# Summary of calculated maximum gap near the Fermi level, change in volume per atom and distance to the site's neighbours in point defects in crystals that contain phosphorus

This table covers 9 point defects in crystals that contain phosphorus. The maximum gap near the Fermi level, change in volume per atom and distance to the site's neighbours shown for each were computed with PBEsol, and the runs were done in VASP 6.6.1.

```json
[
  {"crystal": "Pt4SbP7", "crystal structure": "R3", "defect": "7.14% Sn", "max. gap near the Fermi level (eV)": 0.4, "change in volume (%)": 2.683, "mean distance to neighbours (Å)": 2.556},
  {"crystal": "CaZn2P2", "crystal structure": "P-3m1", "defect": "Se-doped, cell of 30 atoms", "max. gap near the Fermi level (eV)": 0.7, "change in volume (%)": 1.688, "mean distance to neighbours (Å)": 2.635},
  {"crystal": "CaCd2P2", "crystal structure": "P-3m1", "defect": "25% S", "max. gap near the Fermi level (eV)": 0.2, "change in volume (%)": 1.554, "mean distance to neighbours (Å)": 2.832},
  {"crystal": "Al3In2AsP4", "crystal structure": "Imm2", "defect": "12.5% Si", "max. gap near the Fermi level (eV)": 0.8, "change in volume (%)": 1.010, "mean distance to neighbours (Å)": 2.506},
  {"crystal": "Ga3InAs2P2", "crystal structure": "R3m", "defect": "Ge-doped, cell of 32 atoms", "max. gap near the Fermi level (eV)": 0.2, "change in volume (%)": 0.487, "mean distance to neighbours (Å)": 2.448},
  {"crystal": "Al3Ga3InP7", "crystal structure": "Cm", "defect": "11.1% Ge", "max. gap near the Fermi level (eV)": 1.3, "change in volume (%)": -0.004, "mean distance to neighbours (Å)": 2.376},
  {"crystal": "Ga2InP3", "crystal structure": "Cm", "defect": "12.5% Zn", "max. gap near the Fermi level (eV)": 1.1, "change in volume (%)": -0.514, "mean distance to neighbours (Å)": 2.353},
  {"crystal": "Al5GaAs2P4", "crystal structure": "Cm", "defect": "8.33% C", "max. gap near the Fermi level (eV)": 1.4, "change in volume (%)": -2.953, "mean distance to neighbours (Å)": 2.002},
  {"crystal": "AlGaAsP", "crystal structure": "Fmm2", "defect": "25% Ni", "max. gap near the Fermi level (eV)": 0.6, "change in volume (%)": -3.039, "mean distance to neighbours (Å)": 2.244}
]
```

In this table, Pt4SbP7 with 7.14% Sn has the largest change in volume per atom, at 2.683 %, and AlGaAsP with 25% Ni the smallest, at −3.039 %. On the whole, a larger distance to the site's neighbours goes with a larger change in volume per atom, but not in every case. The trend does not hold for CaCd2P2 with 25% S and Pt4SbP7 with 7.14% Sn. With 2.832 Å against 2.556 Å, CaCd2P2 with 25% S has the larger distance to the site's neighbours, and still its change in volume per atom, at 1.554 %, is smaller than that of Pt4SbP7 with 7.14% Sn, at 2.683 %. If we split the table, the 5 crystals that contain gallium come to a mean change in volume per atom of −1.205 %, compared with 1.734 % for the remaining ones.